Below are 8 crystals that contain zinc. The band gap and effective hole mass shown for them are PW91 results from SIESTA 5.4.2. The geometries were fixed in advance. They had been relaxed with PBE. The mean atomic mass is the exception among the columns. It follows from the formula alone.

| crystal | band gap (eV) | mean atomic mass (u) | hole mass (mₑ) |
|---|---|---|---|
| MgZnO2 (Cm) | 2.0 | 30.42 | 0.9 |
| ZnSiN2 (R3m) | 0.7 | 30.37 | 0.6 |
| Ba2ZnCdSe2O2 (Pm) | 0.5 | 80.30 | 0.5 |
| Ba4ZnCd3Se4O4 (Pm) | 0.6 | 83.24 | 0.4 |
| MgZn2SeS2 (P3m1) | 1.8 | 49.69 | 0.5 |
| Zn2Cd2HgS5 (Cm) | 1.0 | 71.65 | 0.3 |
| Mn2ZnCdTe4 (R3m) | 0.5 | 99.76 | 0.2 |
| Zn4SiGeSn2N8 (P1) | 1.3 | 44.48 | 0.5 |

The mean atomic mass and the effective hole mass tend to go opposite ways. A higher mean atomic mass usually comes with a smaller effective hole mass. There can be exceptions. MgZnO2 and ZnSiN2 break the pattern. The mean atomic mass of MgZnO2 is higher: 30.42 u against 30.37 u. But its effective hole mass is larger: 0.9 mₑ against 0.6 mₑ. 4 of the crystals contain cadmium. Their average effective hole mass comes to 0.3 mₑ. The other crystals average 0.6 mₑ.